Below you find the mean nearest-neighbour distance and surface energy of 9 films with (0001) faces. None of these values were measured. They were calculated with EAM in LAMMPS.

| crystal | crystal structure | film | mean nearest-neighbour distance (Å) | surface energy (J/m²) |
|---|---|---|---|---|
| W4Mo(0001) | R-3m | 13.6 Å | 2.6932 | 3.34 |
| Zr(0001) | hcp | 12.9 Å | 3.1497 | 1.53 |
| Fe3Ni2(0001) | R-3m | 4.0 Å | 2.3800 | 2.16 |
| Mg(0001) | hcp | 15.4 Å | 3.1536 | 0.36 |
| Al3Pt2(0001) | P-3m1 | 10.5 Å | 2.5752 | 0.86 |
| Zr2Ta3(0001) | R-3m | 14.6 Å | 2.8481 | 1.87 |
| Ag(0001) | hcp | 12.0 Å | 2.8709 | 0.62 |
| Fe2Ni(0001) | P-3m1 | 7.4 Å | 2.4077 | 1.89 |
| Fe2Ni9Pt(0001) | P-3m1 | 6.2 Å | 2.4920 | 1.72 |

There is a tendency in the table. Crystals with a larger mean nearest-neighbour distance generally show a lower surface energy. It holds for most crystals, but not necessarily for all. The trend has exceptions, and W4Mo(0001) and Fe2Ni(0001) are one example. W4Mo(0001) has a larger mean nearest-neighbour distance than Fe2Ni(0001) (2.6932 Å versus 2.4077 Å). Still, the surface energy of W4Mo(0001) is higher (3.34 J/m² versus 1.89 J/m²). Which crystal has the largest mean nearest-neighbour distance? The answer is Mg(0001), with 3.1536 Å. The smallest mean nearest-neighbour distance is found for Fe3Ni2(0001), with 2.3800 Å. The mean nearest-neighbour distance hardly differs between Zr2Ta3(0001) (2.8481 Å) and Ag(0001) (2.8709 Å). The surface energy differs clearly: 1.87 J/m² for Zr2Ta3(0001), 0.62 J/m² for Ag(0001).